The table below lists density, lattice parameter b, mean nearest-neighbour distance and formation energy for 12 crystals of space group P2_1/m that contain silicon, all calculated with PBE in CP2K 2026.2.

| crystal | density (g/cm³) | b (Å) | mean nearest-neighbour distance (Å) | formation energy (eV/atom) |
|---|---|---|---|---|
| NbWSi4 | 7.6 | 4.610 | 2.6476 | -0.3683 |
| Hf2NiPtSi2 | 11.9 | 3.852 | 2.5027 | -1.0143 |
| PdPt3Si4 | 10.9 | 3.605 | 2.4463 | -0.6373 |
| Ti2Ni2PtSi | 8.6 | 3.537 | 2.4401 | -0.6727 |
| Si4Ge3Sn | 4.0 | 4.053 | 2.4201 | 0.0763 |
| VCo2PtSi2 | 9.4 | 3.673 | 2.3441 | -0.5113 |
| VCo2PdSi2 | 7.4 | 3.592 | 2.3394 | -0.4856 |
| Ni2SiGe | 6.9 | 3.422 | 2.3207 | -0.3630 |
| CoNi2IrSi4 | 7.8 | 3.317 | 2.3167 | -0.5172 |
| CoNi2PtSi4 | 7.8 | 3.396 | 2.3154 | -0.5251 |
| VCo2NiSi2 | 6.8 | 3.563 | 2.3111 | -0.4634 |
| Si2GeN4 | 3.9 | 2.988 | 1.7587 | -0.7228 |

In most cases a larger lattice parameter b goes along with a larger mean nearest-neighbour distance. Si4Ge3Sn and PdPt3Si4 are a case where it does not hold. Si4Ge3Sn has 4.053 Å for lattice parameter b and PdPt3Si4 has 3.605 Å, yet the mean nearest-neighbour distance of Si4Ge3Sn is smaller, at 2.4201 Å against 2.4463 Å. For VCo2NiSi2 3.563 Å, VCo2PdSi2 3.592 Å, VCo2PtSi2 3.673 Å, with one element stepping down the periodic table, the lattice parameter b goes up at every step. Expect the PBE densities to run slightly low, since volumes from PBE are usually slightly larger than measured.